Crystals of two elements and their calculated formation energy and density of states near the Fermi level

Using VASP with PBE, we computed the formation energy and density of states near the Fermi level of 12 crystals of two elements, and the table reports the results.

```
crystal  structure  formation energy (eV/atom)  DOS within 0.2 eV of the Fermi level (states/eV per atom)
Al6Co         Immm                       -0.13                                                        0.3
Cr3S4         C2/m                       -0.66                                                        0.4
CuBr2       P2_1/c                       -0.32                                                        0.6
Sr2Pb3      P4/mbm                       -0.46                                                        0.6
RhGe          Pnma                       -0.54                                                        0.5
AgAs2       I4/mmm                        0.24                                                        0.3
Si5C3           Pm                        0.25                                                        0.1
GeSn            P2                        0.16                                                        0.5
MnSn        P4/mmm                        0.25                                                        0.7
AlIn     CsCl type                        0.20                                                        0.5
Ta3Nb         Cmmm                        0.00                                                        1.4
RhRu2         Immm                        0.06                                                        1.1
```

No systematic connection between the formation energy and the density of states near the Fermi level is apparent in these results. Of all entries, Ta3Nb shows the highest density of states near the Fermi level and Si5C3 the lowest, at 1.4 states/eV per atom and 0.1 states/eV per atom respectively.